Energy above the bulk, minimum direct gap and mean nearest-neighbour distance across sheets that contain silicon

This memo reports energy above the bulk, minimum direct gap and mean nearest-neighbour distance for 12 sheets that contain silicon. All values come from PBE+D3(BJ) calculations in VASP.

```
crystal             form  energy above the bulk (J/m²)  minimum direct gap (eV)  mean nearest-neighbour distance (Å)
SiPbAs2     single layer                          0.27                     0.28                               2.4592
PtSiTeSe2S      2 layers                          0.52                     0.84                               2.4350
SiSeS       single layer                          0.37                     1.42                               2.3734
Mg2SiSe6S   single layer                          0.33                     0.79                               2.3342
SiP         single layer                          0.36                     1.87                               2.2650
SiS2            2 layers                          0.32                     2.05                               2.1535
SiPbCS      single layer                          0.23                     0.54                               2.0333
SiPbN2      single layer                          0.46                     1.83                               1.8921
Hg6Si2O7    single layer                          1.22                     2.23                               1.8284
Si3GeC2O4   single layer                          0.37                     2.31                               1.7307
V2MoSiO10       2 layers                          0.52                     1.79                               1.6755
Si3As2O9        2 layers                          0.46                     5.19                               1.6592
```

Crystals with a larger minimum direct gap mostly have a smaller mean nearest-neighbour distance. One exception is SiSeS compared with SiPbCS. Its minimum direct gap is larger (1.42 eV against 0.54 eV), while its mean nearest-neighbour distance is larger (2.3734 Å against 2.0333 Å). The mean nearest-neighbour distance ranges from 1.6592 Å for Si3As2O9 up to 2.4592 Å for SiPbAs2.